### On the electron affinity and band gap of films that contain arsenic

Listed below are the electron affinity and band gap of 19 films that contain arsenic, each of them calculated at the HSE06@PBE level with GPAW 26.7.0. The crystal structures used in these calculations had previously been relaxed with PBE.

| crystal | crystal structure | film | electron affinity (eV) | band gap (eV) |
|---|---|---|---|---|
| AlGa4As5(010) | Cm | 4.1 Å | 3.4 | 2.29 |
| AlGa2As2P(010) | Imm2 | 4.0 Å | 3.3 | 2.50 |
| Al4SbAsP2(010) | Cm | 8.1 Å | 3.9 | 1.77 |
| Ca4LiGaAs4(010) | Cm | 4.2 Å | 3.2 | 1.67 |
| GaInAsP(010) | Pmc2_1 | 21.5 Å | 4.0 | 1.16 |
| AlGa2SbAs2(010) | Cm | 6.3 Å | 4.5 | 0.81 |
| Cs6InAs3(010) | P2_1/m | 6.5 Å | 1.4 | 0.72 |
| Al5GaAs4P2(010) | Cm | 18.0 Å | 4.0 | 1.65 |
| Al5GaAs6(10-10) | P31m | 12.1 Å | 3.7 | 1.97 |
| Ga4In2AsP4N(100) | – | 8 Å, N at the surface | 4.0 | 1.62 |
| Al2GaSbAs2(010) | – | 12 Å, Sb at the surface | 3.8 | 1.16 |
| Al6SbAs4P(010) | Cm | 18.4 Å | 4.1 | 1.46 |
| Mg2AsI(11-20) | R3m | 6.7 Å | 3.3 | 2.04 |
| AlIn2As2P(010) | Cm | 6.3 Å | 4.4 | 1.21 |
| As2Te3(100) | C2/m | 20.9 Å | 4.2 | 0.86 |
| HgAs2O6(11-20) | P-31m | 9.9 Å | 5.1 | 3.16 |
| NaAlAsI(110) | Fmmm | 11.7 Å | 3.4 | 1.29 |
| Al10Ga5As9P6(100) | – | 10 Å, P at the surface | 4.2 | 1.56 |
| Na2LiGaAs2(110) | Cmce | 4.6 Å | 2.8 | 1.41 |

No clear relation between the band gap and the electron affinity emerges from these results. Within this set, HgAs2O6(11-20) has the largest electron affinity, at 5.1 eV, whereas Cs6InAs3(010) has the smallest electron affinity, at 1.4 eV.